### The volume per atom and formation energy of crystals that contain zinc as calculated

Using GPAW with PBE, the volume per atom and formation energy were calculated for 15 crystals that contain zinc, and the table below presents them side by side. While the other values are calculated, the mean atomic mass simply follows from the chemical formula of each crystal.

```
crystal      structure  volume per atom (Å³)  formation energy (eV/atom)  mean atomic mass (u)
ZnBe4Ag          F-43m                10.489                        0.01                  34.9
V4ZnC3        P6_3/mmc                10.576                       -0.46                  38.1
Mg3ZnCd2O6        C2/m                11.056                       -1.83                  38.3
LiZn3B          P6/mmm                13.906                        0.23                  42.8
Zn2GeSnS6           R3                19.693                       -0.33                  51.4
Mg2ZnPd         P4/mmm                17.011                       -0.43                  55.1
ZnAl2P2I2           P1                28.742                       -0.36                  62.2
NaZnSn        P6_3/mmc                23.204                       -0.10                  69.0
ZnSe            P6_3mc                23.551                       -0.71                  72.2
ZnSiBiP            R3m                25.123                        0.22                  83.4
ZnTe            P6_3mc                29.351                       -0.47                  96.5
Zn2SnTe3        I4/mmm                26.773                       -0.17                 105.4
MgZn5Pb2Te8       P3m1                33.798                       -0.42                 111.7
ZnHg2Se3         I-4m2                28.154                       -0.38                 117.2
ZnPb2Se3         P-3m1                26.061                       -0.47                 119.4
```

Crystals with a larger volume per atom tend to have a higher mean atomic mass as well, although this is a tendency rather than a strict rule. Compare ZnTe with ZnPb2Se3: ZnTe has the larger volume per atom, 29.351 Å³ against 26.061 Å³, while its mean atomic mass of 96.5 u is lower than the 119.4 u of ZnPb2Se3. Another case runs against the tendency too. The volume per atom of ZnAl2P2I2 is larger than that of ZnSiBiP, 28.742 Å³ as against 25.123 Å³, but ZnAl2P2I2 shows a lower mean atomic mass, 62.2 u as opposed to 83.4 u. Averaged over the 3 crystals that contain tellurium, the volume per atom comes to 29.974 Å³. The remaining crystals give a mean of 19.797 Å³.

As a rule, PBE gives volumes a little larger than those measured, and the densities are correspondingly a little too low.